Data brief: lattice parameter a, formation energy and density of crystals of space group P-42m that contain sulfur

Using LDA in CP2K 2026.2, the lattice parameter a, formation energy and density were calculated for 6 crystals of space group P-42m that contain sulfur, and the results are tabulated below. Mean atomic masses are taken from the formulae, not from the calculations. Densities calculated with LDA are usually a little high, because its volumes are slightly smaller than measured. Some of these crystals exist only on paper, and calculations like these do not show which of them can be made.

```
crystal    a (Å)  formation energy (eV/atom)  mean atomic mass (u)  density (g/cm³)
CaZn6CdS8  5.476                      −0.995                  50.1            4.046
Mg4Te2SeS  6.107                      −1.026                  57.9            3.397
Zn4Te2SeS  5.750                      −0.573                  78.5            5.513
CaCdHg6S8  5.864                      −0.532                 100.8            6.622
Cd4Te2SeS  6.193                      −0.458                 102.0            5.729
Hg4Te2SeS  6.221                      −0.170                 146.1            8.075
```

- Of all the entries, Hg4Te2SeS has the highest formation energy, at −0.170 eV/atom. The lowest formation energy, −1.026 eV/atom, is found for Mg4Te2SeS.
- On the whole, the formation energy rises with the density.
- CaCdHg6S8 and Cd4Te2SeS run against this: CaCdHg6S8 has the higher density (6.622 g/cm³ against 5.729 g/cm³), yet its formation energy is lower, −0.532 eV/atom against −0.458 eV/atom.
- Down one group of the periodic table, the formation energy increases step by step: Zn4Te2SeS −0.573 eV/atom, Cd4Te2SeS −0.458 eV/atom, Hg4Te2SeS −0.170 eV/atom.